## Oxygen interstitials: gap between filled and empty levels and defect formation energy

For 19 oxygen interstitials, the gap between filled and empty levels and defect formation energy were calculated with PBE, using GPAW 26.7.0, and the results are collected in the table.

```
crystal    crystal structure                                                                     defect  gap between filled and empty levels (eV)  defect formation energy (eV)
HgZnTe2                 P3m1                                           O interstitial, cell of 37 atoms                                     0.000                         -0.63
In4As2PN                  Cm                                           O interstitial, cell of 33 atoms                                     0.022                         -1.52
Bi2SeO2               I4/mmm                                           O interstitial, cell of 26 atoms                                     0.376                         -0.38
Si                   diamond                                           O interstitial, cell of 33 atoms                                     0.588                         -2.27
In2O3                   Ia-3                                           O interstitial, cell of 41 atoms                                     0.589                          1.68
SnO2                P4_2/mnm                                           O interstitial, cell of 25 atoms                                     0.787                          2.39
TiSiC2                  P3m1                                           O interstitial, cell of 37 atoms                                     1.000                         -1.14
HfSn3C4                P-43m                                           O interstitial, cell of 33 atoms                                     1.288                         -0.94
Al3InN4                 P3m1                                           O interstitial, cell of 33 atoms                                     1.368                          0.94
Zn2SeS                  P3m1                                           O interstitial, cell of 37 atoms                                     1.482                          0.13
TaNO                  P2_1/c                                           O interstitial, cell of 25 atoms                                     1.625                          1.89
HfTiSi2O8               Cmmm                                           O interstitial, cell of 25 atoms                                     1.903                          1.75
InF3                    R-3c                                           O interstitial, cell of 33 atoms                                     2.426                          2.38
SiGeO4                  Cmmm                                           O interstitial, cell of 25 atoms                                     2.662                          4.00
Ba2LaNbO6               C2/m                                           O interstitial, cell of 31 atoms                                     3.044                          0.54
Si3N4                 P6_3/m                                           O interstitial, cell of 29 atoms                                     3.711                          1.74
Mg2SiGeO6                 R3                                           O interstitial, cell of 41 atoms                                     3.816                          2.86
Zr3HfO8                I-42m                                           O interstitial, cell of 25 atoms                                     4.039                          1.90
SiO2                P4_2/mnm  O interstitial, −3.6% biaxial strain in the (001) plane, cell of 25 atoms                                     5.357                          9.91
```

The defect formation energy and the gap between filled and empty levels move mostly in the same direction: a higher defect formation energy usually goes with a larger gap between filled and empty levels. The O interstitial in SnO2 and the O interstitial in Ba2LaNbO6 go against this tendency: the O interstitial in SnO2 has the higher defect formation energy (2.39 eV against 0.54 eV), yet its gap between filled and empty levels is smaller, 0.787 eV against 3.044 eV.

The O interstitial in TaNO and the O interstitial in Zr3HfO8 sit almost level in defect formation energy (1.89 eV and 1.90 eV), while their gap between filled and empty levels values, 1.625 eV and 4.039 eV, are well apart. The highest defect formation energy in this set belongs to the O interstitial in SiO2 (9.91 eV) and the lowest to the O interstitial in Si (-2.27 eV). A mean defect formation energy of 2.65 eV is found for the 10 crystals that contain oxygen, compared with -0.15 eV for all others.

The defects are neutral, and their energies are for atoms exchanged with the pure elements.